# Volume per atom and band gap of crystals of space group P3m1 that contain sulfur

Values: volume per atom and band gap of 12 crystals of space group P3m1 that contain sulfur, obtained from PBE calculations run in Quantum ESPRESSO. The mean atomic mass follows directly from the formula.

```
crystal      mean atomic mass (u)  volume per atom (Å³)  band gap (eV)
Hg6TeSe2S3                    132                  29.8          0.000
MgHg3Se2S2                    106                  27.9          0.000
HgSbS2                         97                  30.1          0.000
Zn6Te2Se3S                     76                  24.9          0.327
Mg2Zn3Hg3S8                    69                  23.3          0.394
Zn3Cd3Se2S4                    68                  24.2          0.669
InAgSO                         68                  20.2          0.000
CuInS2                         61                  21.9          0.000
CdNiS2                         59                  20.9          0.000
MnCdS2                         58                  24.1          0.502
MgZn5Se3S3                     57                  22.3          1.432
Na2Li2Se3S                     41                  22.2          0.456
```

In most pairs of crystals, the one with the larger volume per atom also has the higher mean atomic mass. MgZn5Se3S3 goes against this: its volume per atom is larger than that of InAgSO (22.3 Å³ against 20.2 Å³), yet its mean atomic mass is lower (57 u against 68 u).